We report the band gap and effective hole mass of 14 crystals that contain silver. Every value results from a calculation with PBEsol in FLEUR. Such calculations cannot tell whether each crystal is accessible in practice. Some of the structures exist only on paper.

```
crystal,structure,band gap (eV),hole mass (mₑ)
Ag2ICl,P3m1,0.81,0.474
RbAg3Cl4,Pm-3m,0.95,0.819
NaAgBrCl,R3m,2.11,1.105
YAgTeS,R3m,1.04,0.234
Cs2YAgCl6,P4/mmm,0.35,0.543
LiTa2AgO6,R32,1.96,1.838
ScAgO2,P6_3/mmc,2.23,1.496
Al2TlAgF8,I4/mmm,2.96,1.210
Li3AgCl4,Pm-3m,1.52,0.532
Cs2YAgCl6,Fm-3m,3.69,0.841
RbAg3Br4,Pm-3m,0.67,0.673
Na6AgAuO2,Fm-3m,0.69,0.423
NaAgCl2,P4/mmm,1.15,0.654
Cs2LiAgCl4,P4mm,2.53,1.621
```

A larger effective hole mass mostly goes with a larger band gap in this set. One exception is LiTa2AgO6: its effective hole mass is larger than that of Cs2YAgCl6 (Fm-3m) (1.838 mₑ against 0.841 mₑ), yet its band gap is smaller (1.96 eV against 3.69 eV). Another exception involves YAgTeS and Cs2YAgCl6 (P4/mmm). Here Cs2YAgCl6 (P4/mmm) shows the larger effective hole mass, 0.543 mₑ against 0.234 mₑ, and nevertheless a smaller band gap, 0.35 eV against 1.04 eV for YAgTeS.